For 7 crystals of space group Imm2, the mean nearest-neighbour distance and band gap were calculated with r2SCAN+rVV10. The calculations were run in VASP, and the results are collected in the table. Mean atomic masses are taken from the formulas and are not results of the calculations.

| crystal | mean nearest-neighbour distance (Å) | band gap (eV) | mean atomic mass (u) |
|---|---|---|---|
| WMo3Te8 | 2.724 | 0.89 | 124 |
| TaW3Se8 | 2.538 | 0.00 | 114 |
| WMo3Se8 | 2.531 | 1.01 | 92 |
| Ge3Sn | 2.492 | 0.00 | 84 |
| WMo3S8 | 2.404 | 1.03 | 61 |
| AlGa2As2N | 2.211 | 0.00 | 55 |
| SnC3 | 1.682 | 0.00 | 39 |

Without exception, the ranking by mean nearest-neighbour distance follows the ranking by mean atomic mass. The mean nearest-neighbour distance of WMo3Te8, 2.724 Å, is the largest value in the table. At the other end, 1.682 Å is obtained for SnC3. When one element is replaced by the next one down its group, the mean nearest-neighbour distance rises at each step: WMo3S8 2.404 Å, WMo3Se8 2.531 Å, WMo3Te8 2.724 Å.